## Table of effective electron mass, maximum zone-centre phonon frequency without LO shift and Poisson's ratio for crystals that contain tellurium

The effective electron mass, maximum zone-centre phonon frequency without LO shift and Poisson's ratio given here for 14 crystals that contain tellurium are calculated values, obtained with PBEsol in VASP 6.6.1.

```
crystal      structure  electron mass (mₑ)  max. phonon at Γ, no LO shift (cm⁻¹)  Poisson's ratio
MgZnHgTe3         P3m1                0.05                                 264.6           0.3409
Zn2TeSe         Pmn2_1                0.09                                 213.3           0.3043
Zn3Te2Se          P3m1                0.09                                 216.9           0.2999
Zn5TeSe2S2        Imm2                0.11                                 305.6           0.3100
Mg3ZnTeSe2S       Amm2                0.17                                 319.8           0.3440
Al2Cu2TeS3          C2                0.22                                 421.3           0.3228
CdTeO4          Pmn2_1                0.25                                 803.1           0.3210
MgZnTe2O8           P2                0.27                                 779.7           0.2838
BaTe         rock salt                0.35                                  95.7           0.2660
MgTeO4            Cmcm                0.38                                 833.5           0.2565
NaLaTe2           R-3m                0.46                                 154.0           0.2656
CsLaTe2           R-3m                0.50                                 139.9           0.2707
KPTeH2O3            Cm                0.60                                2275.9           0.2230
NbCu3Te2S2        Cmm2                0.95                                 415.1           0.2418
```

The highest Poisson's ratio in the table is found for Mg3ZnTeSe2S (0.3440), the lowest for KPTeH2O3 (0.2230). A higher Poisson's ratio is in general accompanied by a smaller effective electron mass. One departure is seen for Al2Cu2TeS3, whose Poisson's ratio of 0.3228 is higher than the 0.2999 of Zn3Te2Se, while its effective electron mass of 0.22 mₑ is larger than the 0.09 mₑ of Zn3Te2Se. Mg3ZnTeSe2S and Zn2TeSe constitute a further case that runs counter to the tendency. The Poisson's ratio is higher for Mg3ZnTeSe2S, at 0.3440 versus 0.3043, whereas the effective electron mass is larger for Mg3ZnTeSe2S (0.17 mₑ) than for Zn2TeSe (0.09 mₑ). The mean Poisson's ratio is 0.3138 among the 6 crystals that contain zinc and 0.2709 among the others.

Whether each of these crystals can actually be made is not established by such calculations. Some of them are known only on paper.